The table lists the mean nearest-neighbour distance and formation energy of 6 crystals that contain titanium, calculated with PBEsol in VASP 6.6.1. Unlike the other columns, the mean atomic mass was derived from the chemical formula rather than from the calculations.

```
crystal,structure,mean nearest-neighbour distance (Å),formation energy (eV/atom),mean atomic mass (u)
ZrHfTi2O8,Pmmm,1.984,-3.3182,41.12
Ti5Si3Ge2,P2/m,2.691,-0.5639,46.88
Hf2Ti3N5,I4/mmm,2.099,-1.9363,57.06
Zr3HfTi2N6,Cm,2.181,-1.9240,52.66
Zr2HfTiSe8,I-42m,2.560,-1.0270,86.71
TiTaV2O8,Pm,1.917,-2.7490,38.22
```

- The mean nearest-neighbour distance ranged from 1.917 Å for TiTaV2O8 to 2.691 Å for Ti5Si3Ge2.
- The mean nearest-neighbour distance tended to be larger where the formation energy was higher, with some exceptions.
- For TiTaV2O8 and ZrHfTi2O8, the relation was reversed: TiTaV2O8 had the higher formation energy (-2.7490 eV/atom, compared with -3.3182 eV/atom), yet its mean nearest-neighbour distance (1.917 Å) was smaller than that of ZrHfTi2O8 (1.984 Å).